Crystals that contain aluminium: bulk modulus and shear modulus

This page collects bulk modulus and shear modulus for 15 crystals that contain aluminium. All values come from PET-MAD-S 1.6 calculations in UPET 0.3.1.

```
crystal      structure  bulk modulus (GPa)  shear modulus (GPa)
Ti3Ta3Al2C4      P-3m1              160.46               124.61
AlBAsN             R3m              143.72               107.76
Al5AgWMo        P4/mmm              143.39                92.30
Ti4AlSbC2        P-6m2              138.19                94.75
Sr4VAlO8          C2/m              130.03                83.13
Ti3Al2W         P4/mmm              123.79                57.55
LuAlGa2S6           R3               87.33                31.07
Al3Ga4P7           R3m               79.27                48.16
GaAlAs2            R3m               66.52                40.19
Al2In3As2P3        R3m               65.95                32.48
Al3SbAs2        Cmc2_1               61.93                35.55
Al3GaSb3P           Cm               55.80                31.49
Al3GaSb3As         R3m               53.98                29.89
Zn2Al3InSe8         C2               41.93                25.56
ZnAlInTe2S2         C2               37.87                21.05
```

The bulk modulus ranges from 37.87 GPa for ZnAlInTe2S2 to 160.46 GPa for Ti3Ta3Al2C4. In most cases, a higher bulk modulus goes together with a higher shear modulus. The tendency does not hold for LuAlGa2S6 and Al3SbAs2. With 87.33 GPa against 61.93 GPa, LuAlGa2S6 has the higher bulk modulus, yet its shear modulus (31.07 GPa) is lower than that of Al3SbAs2 (35.55 GPa). On average, the bulk modulus comes to 140.81 GPa for the 3 crystals that contain titanium and to 80.64 GPa for the rest.